### Calculated lattice parameter c, degree of spin polarisation near the Fermi level, net spin moment per atom and mean nearest-neighbour distance of crystals with the hcp structure

In VASP, with PBEsol, the lattice parameter c, degree of spin polarisation near the Fermi level, net spin moment per atom and mean nearest-neighbour distance were calculated for 6 crystals with the hcp structure, and the table reports the results.

| crystal | c (Å) | degree of spin polarisation (%) | net moment per atom (μB) | mean nearest-neighbour distance (Å) |
|---|---|---|---|---|
| Tm | 5.760 | 88.6 | 1.08 | 3.5194 |
| Pr | 5.462 | 69.9 | 2.04 | 3.1061 |
| Er | 5.697 | 87.5 | 2.25 | 3.4988 |
| Dy | 5.661 | 77.5 | 4.73 | 3.4813 |
| Tb | 5.576 | 74.8 | 5.95 | 3.4330 |
| Sm | 5.919 | 82.5 | 6.52 | 3.6386 |

Here the mean nearest-neighbour distance and the lattice parameter c put the crystals in one and the same order. Of all entries, Sm shows the largest mean nearest-neighbour distance and Pr the smallest, with 3.6386 Å and 3.1061 Å respectively.